Calculations with LAK in VASP 6.6.1 gave the minimum direct gap, ionisation energy and electron affinity of the 11 films with (110) faces listed here. The crystal structures had been relaxed with PBEsol before these calculations.

```json
[
  {"crystal": "Ta2O5(110)", "crystal structure": "Cmmm", "film": "11.1 Å", "minimum direct gap (eV)": 3.43, "ionisation energy (eV)": 6.830, "electron affinity (eV)": 3.752},
  {"crystal": "CdS(110)", "crystal structure": "–", "film": "10 Å, S at the surface", "minimum direct gap (eV)": 2.25, "ionisation energy (eV)": 6.348, "electron affinity (eV)": 4.094},
  {"crystal": "LiI(110)", "crystal structure": "rock salt", "film": "6.3 Å", "minimum direct gap (eV)": 3.72, "ionisation energy (eV)": 5.736, "electron affinity (eV)": 2.056},
  {"crystal": "Na2PS3(110)", "crystal structure": "C2/m", "film": "11.1 Å", "minimum direct gap (eV)": 3.85, "ionisation energy (eV)": 5.342, "electron affinity (eV)": 1.827},
  {"crystal": "BAs(110)", "crystal structure": "zinc blende", "film": "16.9 Å", "minimum direct gap (eV)": 1.98, "ionisation energy (eV)": 5.325, "electron affinity (eV)": 4.606},
  {"crystal": "Cd5Te2S3(110)", "crystal structure": "–", "film": "10 Å, Te at the surface", "minimum direct gap (eV)": 1.37, "ionisation energy (eV)": 5.064, "electron affinity (eV)": 3.692},
  {"crystal": "SiSn(110)", "crystal structure": "zinc blende", "film": "8.5 Å, H-capped", "minimum direct gap (eV)": 1.75, "ionisation energy (eV)": 4.806, "electron affinity (eV)": 3.060},
  {"crystal": "AlN(110)", "crystal structure": "rock salt", "film": "10.0 Å", "minimum direct gap (eV)": 1.53, "ionisation energy (eV)": 4.689, "electron affinity (eV)": 3.155},
  {"crystal": "SiGe(110)", "crystal structure": "zinc blende", "film": "21.5 Å, H-capped", "minimum direct gap (eV)": 1.39, "ionisation energy (eV)": 4.669, "electron affinity (eV)": 3.345},
  {"crystal": "PbSnS2(110)", "crystal structure": "P4/mmm", "film": "5.9 Å", "minimum direct gap (eV)": 1.92, "ionisation energy (eV)": 4.281, "electron affinity (eV)": 2.665},
  {"crystal": "YSc4N5(110)", "crystal structure": "I4/m", "film": "20.4 Å", "minimum direct gap (eV)": 0.78, "ionisation energy (eV)": 4.191, "electron affinity (eV)": 3.494}
]
```

Na2PS3(110) had the largest minimum direct gap in the table (3.85 eV), and YSc4N5(110) had the smallest minimum direct gap (0.78 eV). A larger minimum direct gap generally went together with a higher ionisation energy. PbSnS2(110) and Cd5Te2S3(110) did not follow this tendency. PbSnS2(110) had the larger minimum direct gap of the two (1.92 eV against 1.37 eV), but its ionisation energy of 4.281 eV was lower than the 5.064 eV of Cd5Te2S3(110).